Crystals of the CdI2 type: Fermi velocities

This file covers 12 crystals of the CdI2 type. Their Fermi velocities are results of calculations with PBE in Elk 10.4.9, not measured values. All calculations start from structures previously relaxed with PBEsol. The column of mean atomic mass is computed from composition, not from the calculations.

| crystal | mean Fermi velocity (×10⁵ m/s) | mean atomic mass (u) |
|---|---|---|
| Ta2N | 6.54 | 125.3 |
| RhTe2 | 6.50 | 119.4 |
| CaSi2 | 6.44 | 32.1 |
| SrSi2 | 6.19 | 47.9 |
| BaSi2 | 5.87 | 64.5 |
| PtTe2 | 5.75 | 150.1 |
| NaGe2 | 5.07 | 56.1 |
| W2N | 4.64 | 127.2 |
| Mo2N | 4.45 | 68.6 |
| V2N | 4.03 | 38.6 |
| Ti2O | 3.65 | 37.2 |
| EuGe2 | 2.98 | 99.1 |

Of the crystals listed, Ta2N has the highest Fermi velocity (6.54 ×10⁵ m/s) and EuGe2 the lowest (2.98 ×10⁵ m/s). Within the present data, the mean atomic mass gives little indication of the Fermi velocity. Ta2N and W2N have nearly the same mean atomic mass (125.3 u and 127.2 u) but clearly different values of the Fermi velocity (6.54 ×10⁵ m/s and 4.64 ×10⁵ m/s). The 3 crystals that contain silicon have a mean Fermi velocity of 6.17 ×10⁵ m/s, compared with 4.85 ×10⁵ m/s for the others. For CaSi2 6.44 ×10⁵ m/s, SrSi2 6.19 ×10⁵ m/s, BaSi2 5.87 ×10⁵ m/s, where one element descends its group, every step brings a decrease in the Fermi velocity.